Computed formation energy and mean nearest-neighbour distance for a set of crystals of space group Cm

Here we look at 12 crystals of space group Cm. Their formation energy and mean nearest-neighbour distance, as listed below, are results of calculations with PET-MAD-S 1.6, performed in UPET. The mean atomic mass is included for comparison. It is fixed by the formula and is not a computed result.

```
crystal,mean atomic mass (u),formation energy (eV/atom),mean nearest-neighbour distance (Å)
Al8Si3C3,24.0,0.12,2.1402
Al2Ga5InN8,39.3,-0.82,1.9269
ScAlGaInS6,44.9,-1.22,2.3666
AlBAs2,46.9,0.06,2.1511
Si3Ge5,55.9,0.02,2.3933
Si3Ge4Sn2C,62.4,0.25,2.2715
SiSn,73.4,0.14,2.4924
Si7Sn9,79.1,0.16,2.5756
In6As5P,91.2,-0.38,2.6138
Ga5InSb6,99.5,-0.21,2.6685
InAg3,109.6,0.01,2.8769
AuHgPbSb2,169.7,0.05,2.8151
```

Among these crystals, the formation energy is highest for Si3Ge4Sn2C and lowest for ScAlGaInS6, with values of 0.25 eV/atom and -1.22 eV/atom respectively. Knowing the formation energy of a crystal in this table does not allow a reliable guess at its mean nearest-neighbour distance. Averaged over the 3 crystals that contain gallium, the formation energy comes to -0.75 eV/atom, compared with 0.05 eV/atom for the others.